### Calculated maximum atomic spin moment and gap between filled and empty levels across point defects in crystals that contain oxygen

For 7 point defects in crystals that contain oxygen, the table reports maximum atomic spin moment and gap between filled and empty levels. All entries come from HSE06@PBE calculations run in GPAW. Relaxation of the structures had been done with PBEsol ahead of these runs.

| crystal | crystal structure | defect | max. spin moment of an atom (μB) | gap between filled and empty levels (eV) |
|---|---|---|---|---|
| SiO2 | P1 | 12.5% Bi | 0.189 | 1.641 |
| Zr2WMoO10 | Cm | 10% N | 0.215 | 1.637 |
| LaB2ClO4 | P-1 | Ge-doped, cell of 32 atoms | 0.218 | 1.649 |
| Li8ZrO6 | R-3 | 16.7% N | 0.262 | 1.982 |
| Si2N2O | Cmc2_1 | 25% P | 0.295 | 1.964 |
| GeO2 | P4_12_12 | N-doped, cell of 24 atoms | 0.308 | 3.193 |
| Si3GeO8 | Cmmm | Ag-doped, cell of 48 atoms | 0.397 | 1.686 |

N-doped GeO2 has the largest gap between filled and empty levels in the table, at 3.193 eV, and Zr2WMoO10 with 10% N the smallest, at 1.637 eV. Sorting by gap between filled and empty levels shows a tendency: the larger the gap between filled and empty levels, the larger the maximum atomic spin moment, with some departures. Li8ZrO6 with 16.7% N and Ag-doped Si3GeO8 run against this tendency: Li8ZrO6 with 16.7% N has the larger gap between filled and empty levels of the two (1.982 eV against 1.686 eV), yet its maximum atomic spin moment is smaller (0.262 μB against 0.397 μB).